**Summary: band gaps of crystals of four elements**

I calculated the band gaps of 12 crystals of four elements with PBE, using GPAW, and the values are collected below. I used structures that had been relaxed beforehand with rev-vdW-DF2. The mean atomic mass is taken from the formula and is not an output of the calculations.

\begin{tabular}{lrrr}
\hline
crystal & structure & mean atomic mass (u) & band gap (eV) \\
\hline
GaInB2N4 & P3m1 & 32.77 & 0.000 \\
WSiAs2O8 & Pm & 40.81 & 2.095 \\
HfSi7Ge4C4 & P3m1 & 44.60 & 0.000 \\
Si7Ge4PbC4 & P3m1 & 46.40 & 0.000 \\
CuSn2SbF8 & P4mm & 47.89 & 1.664 \\
HfSi3Ge2C2 & P3m1 & 54.00 & 0.000 \\
SiGe3P4Br4 & C2 & 57.46 & 0.400 \\
MoSiBr4N2 & Amm2 & 58.96 & 1.540 \\
Ge4Te2SeS & Pm & 82.09 & 0.286 \\
PdPtSe2S2 & P2\_1 & 87.26 & 0.153 \\
SnPbCO & P3m1 & 88.48 & 0.000 \\
ScGe2SbTe5 & P3m1 & 105.55 & 0.409 \\
\hline
\end{tabular}

The 4 crystals that contain carbon have a mean band gap of 0.000 eV, the others one of 0.818 eV. Knowing the band gap of a crystal here says little about its mean atomic mass.